Using the unnamed code with HSE06, I calculated the density, formation energy and mean nearest-neighbour distance of 10 crystals of space group I-4, and these are the values. The mean atomic mass is not a calculated result but follows from the formula.

| crystal | density (g/cm³) | mean atomic mass (u) | formation energy (eV/atom) | mean nearest-neighbour distance (Å) |
|---|---|---|---|---|
| LiAgB2S4 | 3.56 | 33.1 | -0.6066 | 2.0766 |
| LaYV2O8 | 5.04 | 38.1 | -3.1106 | 1.8284 |
| LiAgB2Se4 | 5.11 | 56.5 | -0.4011 | 2.2069 |
| InAg2BS4 | 4.80 | 58.7 | -0.4437 | 2.1652 |
| Lu2VBiO8 | 8.41 | 61.5 | -2.5009 | 1.9206 |
| Cd2SiSnP4 | 4.41 | 61.9 | -0.2195 | 2.3696 |
| ZrZnCu2Se4 | 5.28 | 74.9 | -0.8089 | 2.4708 |
| In2AgAuS4 | 5.61 | 82.8 | -0.4701 | 2.4977 |
| MgCdPb2P4 | 5.27 | 84.4 | -0.0683 | 2.5668 |
| CdCuAgGeTe4 | 5.89 | 108.4 | -0.2853 | 2.6521 |

Crystals with a larger mean nearest-neighbour distance mostly have a higher formation energy as well. ZrZnCu2Se4 and InAg2BS4 go against this. ZrZnCu2Se4 has the larger mean nearest-neighbour distance of the two (2.4708 Å against 2.1652 Å), but its formation energy of -0.8089 eV/atom is lower than the -0.4437 eV/atom of InAg2BS4.